# Calculated Poisson's ratio and volume per atom of crystals that contain caesium

For 6 crystals that contain caesium, we calculated the Poisson's ratio and volume per atom with PET-MAD-S 1.6, using UPET 0.3.1. The results are collected in the table below.

```json
[
  {"crystal": "Cs2SeBrF6", "structure": "Fm-3m", "Poisson's ratio": 0.397, "volume per atom (Å³)": 22.63},
  {"crystal": "CsNaGeF6", "structure": "F-43m", "Poisson's ratio": 0.333, "volume per atom (Å³)": 16.95},
  {"crystal": "Cs4Au4I7Br5", "structure": "Cmm2", "Poisson's ratio": 0.324, "volume per atom (Å³)": 38.81},
  {"crystal": "Cs2HgTeS", "structure": "Pmc2_1", "Poisson's ratio": 0.318, "volume per atom (Å³)": 42.83},
  {"crystal": "Cs3RbBa4I12", "structure": "Pm", "Poisson's ratio": 0.298, "volume per atom (Å³)": 49.60},
  {"crystal": "Cs2LiGaH6", "structure": "P-3m1", "Poisson's ratio": 0.231, "volume per atom (Å³)": 16.30}
]
```

The highest Poisson's ratio in the table belongs to Cs2SeBrF6 (0.397), and the lowest to Cs2LiGaH6 (0.231). No systematic connection between the Poisson's ratio and the volume per atom is apparent in these results.